Crystals of space group P3m1: elastic constant C33, elastic constant C44, mean nearest-neighbour distance and bulk modulus

The table below lists 10 crystals of space group P3m1 with their elastic constant C33, elastic constant C44, mean nearest-neighbour distance and bulk modulus. All values were calculated with PET-OMat-S in UPET.

```
crystal	C33 (GPa)	C44 (GPa)	mean nearest-neighbour distance (Å)	bulk modulus (GPa)
Si4Ge5Pb2C	77.80	6.9	2.376	52.68
Mg2Zn4Te3S3	87.90	14.3	2.462	48.40
MgCdSeS	78.00	15.1	2.526	47.81
AlGa4InAs6	124.61	28.9	2.507	57.30
NbCrN2	307.28	31.8	1.945	196.10
AlGaIn2P4	140.39	32.4	2.449	66.94
Co2AgIr	272.01	44.6	2.527	176.91
NbSi3C4	446.20	58.9	1.930	195.10
Si3PbC4	404.76	99.9	1.923	163.51
HfCrWN3	294.55	140.7	2.141	249.71
```

The elastic constant C33 ranges from 77.80 GPa for Si4Ge5Pb2C up to 446.20 GPa for NbSi3C4. Crystals with a higher elastic constant C44 tend to have a higher elastic constant C33 as well, though not in every case. Not every pair follows this. For Co2AgIr the elastic constant C44 is 44.6 GPa and the elastic constant C33 is 272.01 GPa. For NbCrN2 they are 31.8 GPa and 307.28 GPa. So the higher elastic constant C44 here comes with the lower elastic constant C33. Compare NbCrN2 and AlGaIn2P4. Their elastic constant C44 is close (31.8 GPa versus 32.4 GPa), while their elastic constant C33 is not (307.28 GPa versus 140.39 GPa). Whether all of these crystals can be made is not something these calculations answer. Some of them exist only on paper so far.